## Computed density and volume per atom of elemental crystals

This entry records density and volume per atom of 7 elemental crystals. The values were calculated with PBE, using Quantum ESPRESSO 7.5.

| crystal | structure | density (g/cm³) | volume per atom (Å³) |
|---|---|---|---|
| Bi | P4/nmm | 9.91 | 35.017 |
| C | P4_32_12 | 3.54 | 5.635 |
| Mn | bcc | 8.32 | 10.959 |
| Te | P3_121 | 6.15 | 34.457 |
| Pt | bcc | 20.57 | 15.746 |
| Sn | I4/mmm | 7.08 | 27.862 |
| Al | Fmmm | 2.41 | 18.601 |

Across these crystals, the density showed no clear dependence on the volume per atom. Mean atomic mass (u) divided by volume per atom (Å³), times 1.6605, gave the density in g/cm³. Of the crystals listed, Bi had the largest volume per atom, 35.017 Å³, and C the smallest volume per atom, 5.635 Å³.